### Change in volume per atom and distance to the site's neighbours for phosphorus-doped crystals that contain oxygen

This table collects calculated change in volume per atom and distance to the site's neighbours for 6 phosphorus-doped crystals that contain oxygen, obtained with MACE-MPA-0+D3(BJ) as implemented in MACE.

```
crystal    crystal structure                     defect  change in volume (%)  mean distance to neighbours (Å)
BeO                 wurtzite  P-doped, cell of 72 atoms                 2.542                             1.94
YInO3                    R32  P-doped, cell of 30 atoms                 4.453                             2.68
VAsO5                 Pmn2_1  P-doped, cell of 28 atoms                −1.075                             1.69
Mg2ZnO3                P-3m1  P-doped, cell of 54 atoms                 3.016                             2.28
LaYTa2O8                  P2  P-doped, cell of 24 atoms                 3.440                             2.36
Ba2LaNbO6               C2/m  P-doped, cell of 40 atoms                 2.782                             2.39
```

There is a tendency for the distance to the site's neighbours to be larger where the change in volume per atom is larger. Compared with P-doped Ba2LaNbO6, P-doped Mg2ZnO3 has the larger change in volume per atom (3.016 % against 2.782 %), but its distance to the site's neighbours, 2.28 Å, is smaller than the 2.39 Å of P-doped Ba2LaNbO6. Among these crystals, the largest distance to the site's neighbours belongs to P-doped YInO3, at 2.68 Å, and the smallest to P-doped VAsO5, at 1.69 Å.